For 15 crystals that contain indium, the table shows density, formation energy and mean nearest-neighbour distance. These are results of SG4 calculations run in VASP 6.6.1.

```
crystal      structure  density (g/cm³)  formation energy (eV/atom)  mean nearest-neighbour distance (Å)
AlInIr6         P4/mmm             18.4                     -0.0825                                 2.70
AlInAu6         P4/mmm             16.0                     -0.1706                                 2.84
InAu2SnSb         P3m1             10.5                     -0.0992                                 2.80
InSe         rock salt              6.6                     -0.4245                                 2.89
In4GeBi2Te       I-42m              6.4                      0.0426                                 2.73
In3CuSb2Te2      P-4m2              5.9                     -0.0869                                 2.72
AlInTe2         I4/mcm              5.9                     -0.3130                                 2.82
In3CuSb2Se2      P-4m2              5.8                     -0.1485                                 2.63
In3AgSb2Se2      P-4m2              5.7                     -0.1442                                 2.70
Ga2In5Sb7          R3m              5.7                     -0.0110                                 2.75
Ga3InSb4         P-43m              5.6                     -0.0459                                 2.67
In4GeSb2Te       I-42m              5.6                     -0.0314                                 2.70
In3CuSb2S2       P-4m2              5.5                     -0.1428                                 2.56
Ga3In2As5         Imm2              5.5                     -0.2068                                 2.48
AlInSe2           C2/c              5.2                     -0.6055                                 2.59
```

A higher density tends to go with a larger mean nearest-neighbour distance, though not in every case. Not every pair follows the tendency. AlInIr6 has a higher density than AlInTe2 (18.4 g/cm³ and 5.9 g/cm³), but its mean nearest-neighbour distance is smaller (2.70 Å and 2.82 Å). The same holds for In3CuSb2Se2 compared with In4GeSb2Te. The density of In3CuSb2Se2, 5.8 g/cm³, is higher than the 5.6 g/cm³ of In4GeSb2Te, yet its mean nearest-neighbour distance, 2.63 Å, is smaller than 2.70 Å. Taking the 4 crystals that contain aluminium, the density averages 11.4 g/cm³, against 6.3 g/cm³ for the remainder. The lowest density is that of AlInSe2, 5.2 g/cm³. The highest is that of AlInIr6, 18.4 g/cm³.